All entries in the table come from PET-MAD-S 1.6+D3(BJ) calculations in UPET and give the transverse speed of sound, shear modulus and lattice parameter b of 13 crystals of space group Pm that contain sulfur.

| crystal | transverse speed of sound (km/s) | shear modulus (GPa) | b (Å) |
|---|---|---|---|
| BaSr7Zn4S12 | 2.789 | 31.89 | 4.05 |
| Ba5Sr3Zn4S12 | 2.592 | 29.54 | 4.14 |
| Ba7SrZn4S12 | 2.523 | 28.82 | 4.19 |
| Mg4TeSeS2 | 2.423 | 17.51 | 4.18 |
| Mg7CdTe2Se2S4 | 2.310 | 17.61 | 4.19 |
| Mg3CdSe2S2 | 2.267 | 17.61 | 4.13 |
| In4SeS3 | 1.985 | 21.14 | 4.00 |
| Mg2Cd2TeSeS2 | 1.955 | 16.15 | 4.23 |
| In4Se3S | 1.888 | 20.83 | 4.09 |
| In4TeS3 | 1.843 | 18.64 | 4.07 |
| MgCd7Te2Se2S4 | 1.728 | 15.15 | 4.27 |
| ZnHg3SeS3 | 1.507 | 16.01 | 4.11 |
| Hg4Se3S | 1.267 | 12.58 | 4.30 |

BaSr7Zn4S12 has the highest transverse speed of sound (2.789 km/s) and Hg4Se3S the lowest transverse speed of sound (1.267 km/s). In most cases, the higher the shear modulus, the higher the transverse speed of sound. The trend does not hold for In4Se3S and Mg4TeSeS2, among others: In4Se3S has the higher shear modulus of the two (20.83 GPa against 17.51 GPa) but a lower transverse speed of sound (1.888 km/s against 2.423 km/s). Grouping the crystals by whether they contain strontium gives a mean transverse speed of sound of 2.635 km/s for the 3 that do and 1.917 km/s for the others.